For 8 films that contain gallium, this entry gives electron affinity, ionisation energy and minimum direct gap as obtained from PBE+D3(BJ) calculations in SIESTA 5.4.2. The geometries used here come from an earlier relaxation with PBEsol.

```
crystal	crystal structure	film	electron affinity (eV)	ionisation energy (eV)	minimum direct gap (eV)
ZnGa2S4(101)	I-42m	4.6 Å	3.979	6.098	2.120
GaAlAs2(11-20)	P3m1	4.0 Å	3.552	5.512	1.989
Ga2AsP(11-20)	P3m1	5.9 Å	4.437	5.370	1.398
GaInN2(11-20)	P3m1	10.1 Å	4.407	5.258	0.858
Al2GaAs3(100)	I-4m2	8.0 Å	4.010	5.118	1.681
AlGa2As3(100)	Imm2	6.0 Å	4.784	5.046	0.776
GaInSb2(11-20)	P3m1	4.4 Å	3.540	4.899	1.359
GaN(11-20)	R-3m	9.4 Å	3.619	4.209	0.590
```

In this set the minimum direct gap is largest for ZnGa2S4(101) (2.120 eV) and smallest for GaN(11-20) (0.590 eV). The ionisation energy and the minimum direct gap mostly rise together in this table.

Compared with Al2GaAs3(100), Ga2AsP(11-20) has a higher ionisation energy, 5.370 eV against 5.118 eV. Even so, its minimum direct gap of 1.398 eV is smaller than that of Al2GaAs3(100), 1.681 eV. Al2GaAs3(100) and AlGa2As3(100) have nearly the same ionisation energy, 5.118 eV and 5.046 eV, but clearly different minimum direct gaps, 1.681 eV and 0.776 eV.